Results for iron-doped crystals that contain sulfur: distance to the site's neighbours and substitution energy

For this table we calculated the distance to the site's neighbours and substitution energy of 10 iron-doped crystals that contain sulfur, using MACE-MPA-0+D3(BJ) as implemented in MACE.

```
crystal      crystal structure                                                              defect  mean distance to neighbours (Å)  substitution energy (eV)
Ga4Te3S                     Cm                                          Fe-doped, cell of 32 atoms                           2.5064                     1.780
Mo4Te3Se2S3               P3m1                                          Fe-doped, cell of 36 atoms                           2.5000                     1.393
W4Se7S                    P3m1                                          Fe-doped, cell of 36 atoms                           2.4179                     1.312
W2Mo2Se5S3                P3m1                                          Fe-doped, cell of 36 atoms                           2.3595                     2.037
Mo2SeS3                  P-6m2                                          Fe-doped, cell of 36 atoms                           2.3528                     2.093
W2SeS3                    P3m1  Fe-doped, +1% biaxial strain in the (0001) plane, cell of 24 atoms                           2.3330                     2.125
WMoSe2S2                 P-6m2                                          Fe-doped, cell of 24 atoms                           2.2994                     2.251
MoS2                  P6_3/mmc                                          Fe-doped, cell of 24 atoms                           2.2903                     2.360
WMo3S8                    Pmm2                                          Fe-doped, cell of 24 atoms                           2.2845                     2.305
WMo2S6                      Cm                                          Fe-doped, cell of 27 atoms                           2.2770                     2.276
```

Looking at substitution energy and distance to the site's neighbours side by side, most crystals with a higher substitution energy show a smaller distance to the site's neighbours. An example that goes the other way: the substitution energy of Fe-doped Ga4Te3S (1.780 eV) is higher than that of Fe-doped W4Se7S (1.312 eV), and still Fe-doped Ga4Te3S has a larger distance to the site's neighbours, 2.5064 Å compared with 2.4179 Å. Fe-doped MoS2 likewise does not follow the tendency when set against Fe-doped WMo2S6. With 2.360 eV, its substitution energy is higher than the 2.276 eV of Fe-doped WMo2S6, while its distance to the site's neighbours is larger, at 2.2903 Å compared with 2.2770 Å. Of all entries, Fe-doped WMo2S6 has the smallest distance to the site's neighbours and Fe-doped Ga4Te3S the largest, at 2.2770 Å and 2.5064 Å respectively. The defects are neutral, and their energies are for atoms exchanged with the pure elements.